# Crystals of the CsCl type: volume per atom and density

For 12 crystals of the CsCl type, the volume per atom and density were calculated with PBE using VASP. The results are collected in the following table. The mean atomic mass is not a product of the calculations. It is fixed by the chemical formula. As a rule, PBE yields volumes a little above the measured ones. The densities are correspondingly slightly underestimated.

```json
[
  {"crystal": "IrO", "volume per atom (Å³)": 11.1, "mean atomic mass (u)": 104, "density (g/cm³)": 15.6},
  {"crystal": "WP", "volume per atom (Å³)": 13.7, "mean atomic mass (u)": 107, "density (g/cm³)": 13.0},
  {"crystal": "ScW", "volume per atom (Å³)": 18.5, "mean atomic mass (u)": 114, "density (g/cm³)": 10.3},
  {"crystal": "NdHf", "volume per atom (Å³)": 27.4, "mean atomic mass (u)": 161, "density (g/cm³)": 9.8},
  {"crystal": "FeGe", "volume per atom (Å³)": 12.1, "mean atomic mass (u)": 64, "density (g/cm³)": 8.8},
  {"crystal": "SrTl", "volume per atom (Å³)": 34.8, "mean atomic mass (u)": 146, "density (g/cm³)": 7.0},
  {"crystal": "LaB", "volume per atom (Å³)": 19.9, "mean atomic mass (u)": 75, "density (g/cm³)": 6.3},
  {"crystal": "VSi", "volume per atom (Å³)": 13.1, "mean atomic mass (u)": 40, "density (g/cm³)": 5.0},
  {"crystal": "SrTi", "volume per atom (Å³)": 30.1, "mean atomic mass (u)": 68, "density (g/cm³)": 3.7},
  {"crystal": "CsV", "volume per atom (Å³)": 43.4, "mean atomic mass (u)": 92, "density (g/cm³)": 3.5},
  {"crystal": "KI", "volume per atom (Å³)": 41.0, "mean atomic mass (u)": 83, "density (g/cm³)": 3.4},
  {"crystal": "KAl", "volume per atom (Å³)": 35.3, "mean atomic mass (u)": 33, "density (g/cm³)": 1.6}
]
```

The volume per atom ranges from 11.1 Å³ for IrO to 43.4 Å³ for CsV. There is a general tendency for the volume per atom to be smaller in crystals whose density is higher. The tendency does not hold for NdHf and VSi. Although the density of NdHf is higher (9.8 g/cm³, compared with 5.0 g/cm³), its volume per atom of 27.4 Å³ is larger than the 13.1 Å³ of VSi. The mean atomic mass of NdHf is 161 u, whereas that of VSi is 40 u. This difference accounts for NdHf being the denser crystal, even though its volume per atom is larger. Likewise, WP does not follow the tendency when set beside FeGe. Its density is higher (13.0 g/cm³ against 8.8 g/cm³ for FeGe), and yet its volume per atom (13.7 Å³) is larger than that of FeGe (12.1 Å³). WP has more room per atom than FeGe, yet it is denser. The reason is the average atomic mass, 107 u for WP and 64 u for FeGe, which outweighs the difference in volume.